The effective hole mass and minimum direct gap of 14 crystals of three elements are shown below. They were computed with CP2K at the LDA level. The mean atomic mass is not a calculated result. It follows from the chemical formula.

| crystal | mean atomic mass (u) | hole mass (mₑ) | minimum direct gap (eV) |
|---|---|---|---|
| ScAlO3 (R3c) | 24 | 1.1 | 4.853 |
| Ge3Sb2O9 (P6_3/m) | 43 | 1.4 | 3.310 |
| GaAlN2 (C2/m) | 31 | 0.6 | 2.254 |
| CaZnO2 (P-4m2) | 34 | 3.3 | 1.966 |
| Al3AsP2 (Imm2) | 36 | 0.3 | 1.509 |
| Al8As5P3 (Amm2) | 43 | 0.3 | 1.387 |
| B4AsP3 (Amm2) | 26 | 0.3 | 1.309 |
| Ga3InP4 (P-4m2) | 56 | 0.2 | 1.235 |
| AlInS3 (P6_3/mmc) | 48 | 0.7 | 1.121 |
| Ga2Ge2O5 (P-3m1) | 41 | 1.0 | 0.948 |
| TiSiC2 (P3m1) | 25 | 0.3 | 0.947 |
| ZnCd2Te3 (Imm2) | 112 | 0.2 | 0.828 |
| AlGa2As3 (P3m1) | 65 | 0.1 | 0.758 |
| B4P3N (P-43m) | 19 | 0.3 | 0.587 |

- ScAlO3 has the largest minimum direct gap in the table (4.853 eV). The smallest belongs to B4P3N (0.587 eV).
- The minimum direct gap and the effective hole mass tend to rise together. A larger minimum direct gap usually goes with a larger effective hole mass.
- Al3AsP2 goes against this tendency when set beside Ga2Ge2O5. Its minimum direct gap is larger (1.509 eV against 0.948 eV). Its effective hole mass is smaller (0.3 mₑ against 1.0 mₑ).
- The mean minimum direct gap is 2.769 eV for the 4 crystals that contain oxygen. It is 1.194 eV for the rest.